The table below lists the electron affinity, ionisation energy and band gap of 6 sheets that contain hafnium, all calculated with LDA in SIESTA. The geometries come from an earlier relaxation with PBE+D3(BJ).

| crystal | form | electron affinity (eV) | ionisation energy (eV) | band gap (eV) |
|---|---|---|---|---|
| HfSe2 | turned 180°, Se over Hf | 5.951 | 6.388 | 0.4 |
| Hf4TiS10 | 2 layers | 5.856 | 6.352 | 0.5 |
| Zr2HfSe6 | 2 layers | 5.437 | 5.702 | 0.3 |
| ZrHfSe4 | 4 layers | 5.475 | 5.675 | 0.2 |
| HfS2 | 5 layers | 5.468 | 6.306 | 0.8 |
| ZrHf2Se6 | 4 layers | 5.442 | 5.685 | 0.2 |

Of the crystals listed, 3 contain zirconium. Their mean band gap is 0.2 eV, while the others have a mean of 0.6 eV. In most cases, the crystals with a higher ionisation energy also show a larger band gap. Exceptions exist. Take HfSe2: its ionisation energy, 6.388 eV, is higher than that of HfS2, 6.306 eV. Yet its band gap, 0.4 eV, is smaller than that of HfS2, 0.8 eV.